For this report I calculated the density and mean nearest-neighbour distance of 16 crystals that contain manganese, using PET-OMat-S in UPET, and the results are gathered in the table below. The mean atomic mass was not calculated but simply worked out from each formula.

| crystal | mean atomic mass (u) | density (g/cm³) | mean nearest-neighbour distance (Å) |
|---|---|---|---|
| MnAlGa2 (Heusler) | 55.34 | 5.5 | 2.7831 |
| ScMn2InO6 (P-3m1) | 36.56 | 5.1 | 1.9937 |
| BaMnAsP (I4/mmm) | 74.54 | 5.6 | 2.6605 |
| Mn3CuAu2Sn2 (Amm2) | 107.47 | 10.5 | 2.8100 |
| MnGeO3 (R3c) | 35.11 | 5.6 | 1.9418 |
| Mn3Al (Cu3Au type) | 47.95 | 6.6 | 2.5743 |
| NbMn2 (P6_3/mmc) | 67.59 | 8.5 | 2.5071 |
| Mn2CoCuGeSn (P-6m2) | 70.62 | 8.3 | 2.4849 |
| LiScMn2O4 (Pmmm) | 28.22 | 4.2 | 2.0595 |
| Mn3InC (Pm-3m) | 58.33 | 8.1 | 2.1213 |
| MnGaRh2 (Heusler) | 82.62 | 9.9 | 2.6186 |
| MnGaPtOs (F-43m) | 127.49 | 14.7 | 2.6518 |
| MnIn2O4 (spinel) | 49.80 | 6.0 | 2.1526 |
| Mn3Co2Ni (P4/mmm) | 56.90 | 7.9 | 2.4849 |
| V3Mn3SnPb (P3m1) | 80.44 | 9.0 | 2.5316 |
| MnFeCo2 (P4mm) | 57.16 | 9.1 | 2.4431 |

MnGaPtOs comes out with the highest density in the table, 14.7 g/cm³, whilst LiScMn2O4 has the lowest density, 4.2 g/cm³. There is a general tendency for the density to be higher where the mean atomic mass is higher. One exception concerns BaMnAsP and MnFeCo2. The mean atomic mass is higher for BaMnAsP (74.54 u) than for MnFeCo2 (57.16 u), while the density of BaMnAsP, at 5.6 g/cm³, is lower than that of MnFeCo2, at 9.1 g/cm³. It may seem surprising that BaMnAsP is less dense than MnFeCo2 when its atoms are heavier. The explanation is that they take up more room, 22.1 Å³ per atom compared with 10.4 Å³, and since density is mean atomic mass over volume per atom, this is enough to give BaMnAsP the lower density. Another case that does not fit is MnAlGa2 against Mn3Al. Although MnAlGa2 has the higher mean atomic mass, at 55.34 u rather than 47.95 u, its density of 5.5 g/cm³ is lower than the 6.6 g/cm³ calculated for Mn3Al. Although the atoms of MnAlGa2 are heavier, it is the less dense of the two because they take up more room, with a volume per atom of 16.6 Å³ compared with 12.1 Å³ for Mn3Al. Density is the mean atomic mass divided by the volume per atom, so this fully accounts for the difference. For the 4 crystals that contain oxygen, the average density comes to 5.2 g/cm³, against 8.6 g/cm³ for the remaining crystals. This type of calculation does not establish that every crystal listed can be made. Some of them exist only on paper.